Crystals that contain silicon: minimum optical phonon frequency, mean nearest-neighbour distance and maximum zone-centre phonon frequency without LO shift

Calculated values (SevenNet-0, SevenNet 0.13.0) of the minimum optical phonon frequency, mean nearest-neighbour distance and maximum zone-centre phonon frequency without LO shift for 15 crystals that contain silicon follow.

| crystal | min. optical phonon at Γ (cm⁻¹) | mean nearest-neighbour distance (Å) | max. phonon at Γ, no LO shift (cm⁻¹) |
|---|---|---|---|
| WSiGe2O8 (P3) | −121.2 | 1.733 | 1018.0 |
| SiO2 (I4_1/amd) | 301.5 | 1.767 | 881.6 |
| Si3Ge2SnC2 (Pm) | 75.8 | 2.050 | 695.9 |
| CoPdW8Si2 (P422) | 61.2 | 2.512 | 472.1 |
| HfRu2Si2 (I4/mmm) | 25.4 | 2.486 | 466.2 |
| HfCo2Si4Ge (Pm) | 72.8 | 2.335 | 435.2 |
| Si10GeSn (Cm) | 82.3 | 2.383 | 412.1 |
| Co2PdSi6 (P-3m1) | 52.4 | 2.297 | 410.0 |
| Mg3Ni4Si3 (Pm) | 86.5 | 2.388 | 398.6 |
| Co2NiSi6 (P-3m1) | 59.2 | 2.308 | 383.4 |
| Ni3RuSi2 (P-3m1) | 83.1 | 2.376 | 366.7 |
| Pd7PtSi4 (Pmm2) | −55.6 | 2.489 | 331.6 |
| W3Si4Ge2 (Fmm2) | 67.6 | 2.634 | 310.5 |
| ZnCuSi (P-62m) | 48.5 | 2.440 | 301.6 |
| Ru2SiGe (Heusler) | −62.7 | 2.596 | 169.7 |

Mean nearest-neighbour distance ranges from 1.733 Å for WSiGe2O8 to 2.634 Å for W3Si4Ge2. On the whole, as maximum zone-centre phonon frequency without LO shift rises, mean nearest-neighbour distance falls, with some departures. The tendency fails for CoPdW8Si2 and Co2NiSi6. Although CoPdW8Si2 has the higher maximum zone-centre phonon frequency without LO shift (472.1 cm⁻¹ against 383.4 cm⁻¹), its mean nearest-neighbour distance is larger (2.512 Å against 2.308 Å).

Negative entries in the phonon table denote imaginary frequencies. An imaginary frequency shows that the structure is not stable in this form.